The table below lists the band gaps of 8 crystals of space group Imm2, which we calculate with HSE03 in VASP 6.6.1. We take the structures from an earlier relaxation with r2SCAN. The mean atomic mass needs no calculation, since the formula fixes it.

```
crystal     mean atomic mass (u)  band gap (eV)
Hg5TeSeS3                    131           0.00
In5As4P                       90           0.41
Ga2InAs3                      80           0.73
Ga5As4P                       68           1.47
Al3In2As4P                    64           1.69
Ga2Sb3AsN4                    64           0.00
Al5As4P                       47           1.93
Ti2SiGeO8                     27           2.91
```

As a rule, where the band gap is larger, the mean atomic mass is lower. One departure is seen for Ga2InAs3, whose band gap of 0.73 eV is larger than the 0.00 eV of Ga2Sb3AsN4, while its mean atomic mass of 80 u is higher than the 64 u of Ga2Sb3AsN4.